Calculated band gap and effective electron mass of crystals of three elements

This table collects calculated band gap and effective electron mass for 6 crystals of three elements, obtained with LMBJ as implemented in VASP 6.6.1. Structural relaxation preceded the calculations and was done with HSE06. From the formula alone follows the mean atomic mass, so this column is not a calculated result.

```
crystal                   mean atomic mass (u)  band gap (eV)  electron mass (mₑ)
KTaO3 (cubic perovskite)                 53.61            3.7                0.54
SrSnO3 (Imma)                            50.87            3.6                0.37
Ga2PN (Cm)                               46.11            1.2                0.21
SiGeO4 (I-4)                             27.45            7.9                0.75
Al2PN (Cm)                               24.74            1.0                0.47
GaB3N4 (P-43m)                           19.77            5.0                0.51
```

At 0.75 mₑ, the effective electron mass of SiGeO4 is the largest in the table, while Ga2PN has the smallest, 0.21 mₑ. On the whole, the band gap follows the effective electron mass, with a larger effective electron mass usually accompanied by a larger band gap.

This does not hold for KTaO3 and GaB3N4. The effective electron mass of KTaO3 is larger (0.54 mₑ against 0.51 mₑ), while its band gap is smaller (3.7 eV against 5.0 eV). Split by whether they contain oxygen, the crystals give mean values of effective electron mass of 0.55 mₑ for the 3 that do and 0.40 mₑ for those that do not.